Computed formation energy, mean nearest-neighbour distance and density of crystals of space group C2

For 7 crystals of space group C2, the formation energy, mean nearest-neighbour distance and density given here were computed with SevenNet-l3i5+D3(BJ), using SevenNet 0.13.0. The mean atomic mass in the table is not a calculated result but follows directly from the chemical formula.

```
crystal       mean atomic mass (u)  formation energy (eV/atom)  mean nearest-neighbour distance (Å)  density (g/cm³)
LaYTa2O8                     59.81                       -3.29                                1.986            7.589
TiC3O8                       17.66                       -1.37                                1.422            3.220
GeC3O8                       19.72                       -1.04                                1.414            3.578
SiC3O8                       16.01                       -1.32                                1.394            3.002
SnC3O8                       23.56                       -1.03                                1.433            4.033
YSc2AlSi4O14                 24.64                       -3.13                                1.712            3.571
SiGeO4                       27.45                       -2.22                                1.678            2.936
```

Sorting the table by mean nearest-neighbour distance shows the formation energy changing in the opposite direction in most cases, if not in all. Not every pair follows it, however. For SnC3O8 the mean nearest-neighbour distance is 1.433 Å and for SiC3O8 it is 1.394 Å, so SnC3O8 has the larger mean nearest-neighbour distance, but its formation energy of -1.03 eV/atom is higher than the -1.32 eV/atom found for SiC3O8. No crystal here exceeds SnC3O8 in formation energy, and none falls below LaYTa2O8, whose value of -3.29 eV/atom compares with -1.03 eV/atom for SnC3O8.